A table of lattice parameter a, transverse speed of sound and longitudinal speed of sound for crystals of the Cu3Au type

For this part of the report we calculated the lattice parameter a, transverse speed of sound and longitudinal speed of sound of 14 crystals of the Cu3Au type using PBE in CP2K, and the results are collected in the table.

| crystal | a (Å) | transverse speed of sound (km/s) | longitudinal speed of sound (km/s) |
|---|---|---|---|
| Pt3Sn | 4.073 | 1.869 | 4.002 |
| Cu3Ge | 3.749 | 2.134 | 4.505 |
| LaPd3 | 4.254 | 2.161 | 4.137 |
| PdPt3 | 3.962 | 1.879 | 4.152 |
| GaPt3 | 3.943 | 2.186 | 4.341 |
| InPt3 | 4.053 | 1.985 | 4.099 |
| LaSn3 | 4.862 | 1.835 | 3.452 |
| Rh3Ru | 3.837 | 3.760 | 6.452 |
| PtMo3 | 3.978 | 3.009 | 5.730 |
| Pd3Ge | 3.948 | 2.212 | 4.609 |
| NiMo3 | 3.880 | 2.749 | 5.877 |
| Ti3Hg | 4.141 | 2.459 | 4.736 |
| LaIn3 | 4.812 | 1.936 | 3.433 |
| RhRu3 | 3.826 | 4.046 | 6.824 |

- The largest lattice parameter a we found belongs to LaSn3, at 4.862 Å. The smallest belongs to Cu3Ge, at 3.749 Å.
- In general, the longitudinal speed of sound goes down as the lattice parameter a goes up, although not in every case.
- Ti3Hg and PdPt3 depart from this pattern. The lattice parameter a is larger for Ti3Hg (4.141 Å) than for PdPt3 (3.962 Å), yet the longitudinal speed of sound of Ti3Hg, at 4.736 km/s, is higher than the 4.152 km/s found for PdPt3.
- The lattice parameter a is almost the same for PdPt3 (3.962 Å) and PtMo3 (3.978 Å), while the longitudinal speed of sound differs clearly: 4.152 km/s against 5.730 km/s.
- For the 3 crystals in the table that contain lanthanum, the mean lattice parameter a comes to 4.643 Å. For all the others it is 3.945 Å.